This table holds calculated values of density and volume per atom for 7 crystals that contain lanthanum. The calculations used LDA and were run in VASP. The mean atomic mass column is computed from the chemical formula alone.

| crystal | structure | density (g/cm³) | mean atomic mass (u) | volume per atom (Å³) |
|---|---|---|---|---|
| La2C3 | I-43d | 6.47 | 63 | 16.10 |
| LaRuPO | P4/nmm | 7.21 | 72 | 16.52 |
| La2AgAuSb4 | Pccm | 8.94 | 134 | 24.83 |
| LaAgSb2 | P4/nmm | 8.16 | 123 | 24.93 |
| LaSbTe | P4/nmm | 7.31 | 129 | 29.40 |
| La3Te4 | I-43d | 7.29 | 132 | 30.15 |
| La5Mg | P-62m | 6.50 | 120 | 30.60 |

Crystals with a higher mean atomic mass mostly have a higher density as well. La3Te4 and LaAgSb2 go against this tendency. La3Te4 has the higher mean atomic mass (132 u against 123 u), yet its density, 7.29 g/cm³, is lower than that of LaAgSb2, 8.16 g/cm³. La3Te4 is less dense than LaAgSb2 although its atoms are heavier. The reason is that they take up more room: 30.15 Å³ per atom against 24.93 Å³. The density spans from 6.47 g/cm³ for La2C3 to 8.94 g/cm³ for La2AgAuSb4.